Exercise: comparing bulk modulus, transverse speed of sound and Poisson's ratio across crystals that contain silver

The following table collects the bulk modulus, transverse speed of sound and Poisson's ratio for 9 crystals that contain silver. Every entry comes from a calculation with PET-OMat-S in UPET 0.3.1.

```
crystal             bulk modulus (GPa)  transverse speed of sound (km/s)  Poisson's ratio
Nb2Co2CuAg (Pmna)                  164                               2.7           0.3271
AlGaAg2Te4 (Pc)                     41                               1.7           0.3278
CoCu2Ag (R-3m)                     132                               2.2           0.3497
AlAgSeS (Cc)                        57                               2.0           0.3542
CuAgAs2S2 (Pmn2_1)                  56                               1.9           0.3575
LaAg2 (P6/mmm)                      50                               1.3           0.3734
CuAg2Sn (Pmm2)                      81                               1.4           0.3895
AgAu2Pt3 (C2)                      174                               1.4           0.4012
CuAg3Pd2Sn2 (Pm)                   101                               1.4           0.4078
```

Now compare Poisson's ratio with transverse speed of sound. On the whole, the crystals with a higher Poisson's ratio are the ones whose transverse speed of sound is lower. Compare AlAgSeS and AlGaAg2Te4. AlAgSeS has the higher Poisson's ratio, 0.3542 against 0.3278. But its transverse speed of sound, 2.0 km/s, is higher than the 1.7 km/s of AlGaAg2Te4.